Density and volume per atom of elemental crystals, calculated values

This brief covers 11 elemental crystals. Their density and volume per atom, as listed in the table, were calculated with N12 in VASP 6.6.1.

| crystal | density (g/cm³) | volume per atom (Å³) |
|---|---|---|
| Pd (hcp) | 11.9 | 14.9 |
| Ge (P6_3/mmc) | 5.3 | 22.8 |
| Rh (fcc) | 12.5 | 13.7 |
| Au (fcc) | 18.8 | 17.4 |
| C (diamond) | 3.6 | 5.5 |
| Ru (hcp) | 12.5 | 13.4 |
| Pt (bcc) | 21.1 | 15.3 |
| Pt (Cmcm) | 21.2 | 15.3 |
| Si (diamond) | 2.4 | 19.3 |
| Pt (fcc) | 21.4 | 15.2 |
| Pt (P6_3/mmc) | 21.3 | 15.2 |

Comparing volume per atom with density across the table reveals no clear trend. The density of a crystal is obtained by dividing its mean atomic mass by its volume per atom. If mass is given in u and volume in Å³, multiplication by 1.6605 converts the result to g/cm³. The volume per atom ranges from 5.5 Å³ for C to 22.8 Å³ for Ge.